### Volume per atom, band gap and density across crystals that contain indium

ABINIT calculations with WC gave the volume per atom, band gap and density of the 9 crystals that contain indium set out in the table.

```
crystal           volume per atom (Å³)  band gap (eV)  density (g/cm³)
LiInPtSn (F-43m)                 17.97          0.000             10.1
AlInP2 (P3m1)                    22.84          1.359              3.7
LiInTe2 (P3m1)                   29.23          0.355              5.4
InBN2 (P3m1)                     10.44          0.817              6.1
InCl (rock salt)                 30.71          1.034              4.1
Sc2InN3 (I4/mmm)                 11.69          0.469              5.8
MgIn (P4/mmm)                    22.61          0.000              5.1
GaIn3N4 (P3m1)                   14.53          0.000              6.7
InN (rock salt)                  12.59          0.000              8.5
```

On the whole, crystals with a higher density have a smaller band gap. The tendency is not without exceptions. InBN2 goes against this: its density is higher than that of MgIn (6.1 g/cm³ against 5.1 g/cm³), yet its band gap is larger (0.817 eV against 0.000 eV). The density is highest for LiInPtSn (10.1 g/cm³) and lowest for AlInP2 (3.7 g/cm³).

Expect the WC band gaps to fall short of measured values, as they usually do.